**Calculated mean nearest-neighbour distance and band gap of crystals of space group P6_3/mmc**

For 10 crystals of space group P6_3/mmc, mean nearest-neighbour distance and band gap were calculated with r2SCAN+rVV10 in VASP and are tabulated below.

| crystal | mean nearest-neighbour distance (Å) | band gap (eV) |
|---|---|---|
| LiB | 1.93 | 0.00 |
| InBiSb | 3.17 | 0.00 |
| Si | 2.35 | 0.57 |
| MoS2 | 2.40 | 1.01 |
| MoTe2 | 2.72 | 0.87 |
| Cr2GeC | 2.12 | 0.00 |
| Ti3AlC2 | 2.23 | 0.00 |
| Al | 2.81 | 0.00 |
| HfS2 | 2.56 | 0.41 |
| MoSe2 | 2.53 | 0.98 |

The series MoS2 1.01 eV, MoSe2 0.98 eV, MoTe2 0.87 eV shows a band gap that falls at every step down the group. In this set, the mean nearest-neighbour distance does not follow the band gap in any clear way.